# Table of mean nearest-neighbour distance and density for crystals that contain aluminium

For 19 crystals that contain aluminium, the table gives the mean nearest-neighbour distance and density as calculated with PBEsol in VASP.

| crystal | mean nearest-neighbour distance (Å) | density (g/cm³) |
|---|---|---|
| Al3Pt5 (Pbam) | 2.5749 | 15.242 |
| Al3PtRhRu (P4mm) | 2.5625 | 9.862 |
| Al6Co2CuPt3 (Pmm2) | 2.5221 | 9.794 |
| AlAg3 (I4/mmm) | 2.8156 | 8.990 |
| Sc3Ta3AlGaN2 (Amm2) | 2.2886 | 8.748 |
| AlCuMo (Imma) | 2.5246 | 7.746 |
| Nb4AlSiN2 (P-6m2) | 2.3166 | 7.005 |
| Al3Mo3Si2Ge (C2) | 2.5761 | 6.414 |
| AlGaAuSb3 (Imm2) | 2.6484 | 6.351 |
| AlIn3PN3 (P3m1) | 2.1152 | 5.683 |
| AlTlAsP (Cc) | 2.4517 | 5.663 |
| Sc4AlInN6 (Pm) | 2.1874 | 5.109 |
| Al3In3Sb4As2 (Cm) | 2.6250 | 4.976 |
| YAlSe3 (R32) | 2.6252 | 4.846 |
| YSc3Al2N6 (Pm) | 2.0396 | 4.411 |
| AlAgS2 (Amm2) | 2.3022 | 3.955 |
| Al3As2P (P3m1) | 2.4127 | 3.282 |
| Al4PN3 (Amm2) | 1.9638 | 2.974 |
| TiAl12 (Im-3) | 2.7424 | 2.820 |

For these crystals, the mean nearest-neighbour distance gives no clear indication of the density. In the table, AlAg3 has the largest mean nearest-neighbour distance, at 2.8156 Å, and Al4PN3 has the smallest mean nearest-neighbour distance, at 1.9638 Å.